Below are the volume per atom and band gap of 9 crystals that contain oxygen, each obtained from an r2SCAN+D4 calculation in the unnamed code.

```
crystal,volume per atom (Å³),band gap (eV)
Ag2O (Pn-3m),17.71,0.26
TeO2 (P2_12_12_1),15.36,3.55
BaZrO3 (cubic perovskite),14.80,3.75
Nb2O5 (C2/m),13.95,2.72
CeO2 (fluorite),13.32,2.22
Cu2O (Pn-3m),12.63,0.82
TiO2 (I4_1/amd),11.32,2.53
HfO2 (fluorite),10.73,4.32
V2O5 (C2/c),10.10,1.65
```

The largest volume per atom belongs to Ag2O, at 17.71 Å³. The smallest volume per atom belongs to V2O5, at 10.10 Å³. Sorting by the volume per atom gives no recognizable order in the band gap.